For 16 crystals of space group R3m that contain nitrogen, the formation energy and volume per atom given here were calculated with r2SCAN, using VASP 6.6.1. The column giving the mean atomic mass follows from the formula and therefore carries no computational uncertainty.

| crystal | formation energy (eV/atom) | volume per atom (Å³) | mean atomic mass (u) |
|---|---|---|---|
| Zr2Ti5C3N4 | -1.54 | 10.598 | 36.7 |
| AlB4As4N | -0.33 | 13.204 | 38.4 |
| InBN2 | 0.03 | 10.591 | 38.4 |
| YSc2Ga2N5 | -1.29 | 11.273 | 38.8 |
| Y2Sc2GaN5 | -1.65 | 12.305 | 40.7 |
| ZnGeN2 | -0.17 | 11.575 | 41.5 |
| Y2ScInN4 | -1.52 | 13.347 | 49.2 |
| AlGa6As4N3 | -0.25 | 17.580 | 56.2 |
| Al3In2As3N2 | -0.34 | 19.540 | 56.3 |
| GaIn4N5 | -0.18 | 14.813 | 59.9 |
| AlIn4P4N | -0.22 | 22.570 | 62.4 |
| ZnCuIN | 0.38 | 17.007 | 67.5 |
| Ga3In2As4N | -0.30 | 22.313 | 75.3 |
| GaAuBrN | 0.14 | 17.885 | 90.2 |
| HfTaCN | -1.31 | 11.414 | 96.4 |
| Ba2AuN | -0.71 | 28.073 | 121.4 |

The volume per atom ranges from 10.591 Å³ for InBN2 to 28.073 Å³ for Ba2AuN. The mean atomic mass and the volume per atom tend to increase together: where the mean atomic mass is higher, the volume per atom is mostly larger too. HfTaCN and AlGa6As4N3 illustrate that the relation is not strict: HfTaCN has the higher mean atomic mass of the two (96.4 u against 56.2 u), yet the smaller volume per atom (11.414 Å³ against 17.580 Å³).